For this exercise, the substitution energy, distance to the site's neighbours, density of states near the Fermi level and change in volume per atom of 10 antimony-doped crystals were calculated with r2SCAN, using the unnamed code, and collected in the table below.

```
crystal     crystal structure                      defect  substitution energy (eV)  mean distance to neighbours (Å)  DOS within 0.4 eV of the Fermi level (states/eV per atom)  change in volume (%)
La5Pb3               P6_3/mcm  Sb-doped, cell of 32 atoms                      -1.1                           3.6029                                                        0.9                 -0.62
Ti6SiGe2                P-62m  Sb-doped, cell of 54 atoms                       1.4                           2.6898                                                        0.6                  1.18
Mo3Ge                   Pm-3n  Sb-doped, cell of 32 atoms                       1.1                           2.8215                                                        0.5                  1.27
Pd5SnP                 P4/mmm  Sb-doped, cell of 28 atoms                       0.6                           2.8564                                                        0.4                  0.29
CuPdSi2Ge2                R3m  Sb-doped, cell of 24 atoms                       0.3                           2.8628                                                        0.3                  3.24
Re3MoTe4S4                R3m  Sb-doped, cell of 48 atoms                       2.9                           2.6583                                                        0.3                  3.05
NiPtIr2Si4                 Pm  Sb-doped, cell of 32 atoms                       1.7                           2.6595                                                        0.2                  2.22
Si5Sn2                    R3m  Sb-doped, cell of 42 atoms                       0.7                           2.5911                                                        0.2                 -0.19
Si3Ge2SnC2               P3m1  Sb-doped, cell of 32 atoms                       1.4                           2.2165                                                        0.1                  0.67
Si5Ge3C2                   Cm  Sb-doped, cell of 30 atoms                       1.4                           2.4941                                                        0.1                  1.63
```

- For Sb-doped Ti6SiGe2 and Sb-doped NiPtIr2Si4, the distance to the site's neighbours hardly differed (2.6898 Å against 2.6595 Å), yet the density of states near the Fermi level was 0.6 states/eV per atom for the first and 0.2 states/eV per atom for the second.
- When the crystals were compared by distance to the site's neighbours and by density of states near the Fermi level, a larger distance to the site's neighbours was mostly matched by a higher density of states near the Fermi level.
- One exception was Sb-doped CuPdSi2Ge2. Its distance to the site's neighbours of 2.8628 Å was larger than the 2.6898 Å of Sb-doped Ti6SiGe2, but its density of states near the Fermi level of 0.3 states/eV per atom was lower than the 0.6 states/eV per atom of Sb-doped Ti6SiGe2.
- The 6 crystals that contain silicon had a mean density of states near the Fermi level of 0.2 states/eV per atom, against 0.5 states/eV per atom for the rest.